Below are the lattice parameter a and density of 8 crystals with the rock-salt structure. They were calculated with VASP, using r2SCAN+D3(BJ). The mean atomic mass required no calculation. It was determined from the formula of each crystal.

```
crystal  mean atomic mass (u)  a (Å)  density (g/cm³)
BaCu                   100.44   6.55              4.7
ScCu                    54.25   5.31              4.8
YSe                     83.94   5.76              5.8
NdN                     79.12   5.09              8.0
GaTl                   137.05   5.84              9.1
InPd                   110.62   5.41              9.3
BiC                    110.50   5.09             11.1
PtB                    102.95   4.50             15.0
```

Density and lattice parameter a tended to move in opposite directions: where the density was higher, the lattice parameter a was mostly smaller. GaTl and ScCu did not follow this tendency. GaTl had the higher density of the two (9.1 g/cm³ against 4.8 g/cm³), but its lattice parameter a of 5.84 Å was larger than the 5.31 Å of ScCu. Another exception was found for InPd and NdN. The density of InPd, 9.3 g/cm³, was higher than that of NdN, 8.0 g/cm³, but the lattice parameter a of InPd, 5.41 Å, was larger than that of NdN, 5.09 Å. At 6.55 Å, BaCu showed the largest lattice parameter a of the table. PtB showed the smallest lattice parameter a, at 4.50 Å.